Computed band gap, Young's modulus and product of resistivity and mean free path of crystals that contain calcium

Calculated values (PBEsol, VASP) of the band gap, Young's modulus and product of resistivity and mean free path are listed for 6 crystals that contain calcium.

| crystal | structure | band gap (eV) | Young's modulus (GPa) | resistivity × mean free path (×10⁻¹⁶ Ω m²) |
|---|---|---|---|---|
| CaCuO2 | P4/mmm | 0.0 | 180 | 18.33 |
| CaPd2P2 | I4/mmm | 0.0 | 139 | 12.96 |
| CaIr2 | cubic Laves | 0.0 | 184 | 12.16 |
| CaCu2Si2 | I4/mmm | 0.0 | 149 | 11.95 |
| CaPd2Ge2 | I4/mmm | 0.0 | 81 | 10.99 |
| CaHg | CsCl type | 0.0 | 59 | 10.60 |

Crystals with a larger product of resistivity and mean free path mostly have a higher Young's modulus as well. This does not hold for CaCuO2 and CaIr2. The product of resistivity and mean free path of CaCuO2, 18.33 ×10⁻¹⁶ Ω m², exceeds the 12.16 ×10⁻¹⁶ Ω m² of CaIr2, but the Young's modulus of CaCuO2 is lower: 180 GPa against 184 GPa. The highest Young's modulus belongs to CaIr2, at 184 GPa. The lowest belongs to CaHg, at 59 GPa. As a rule, PBEsol gives band gaps that are smaller than measured ones.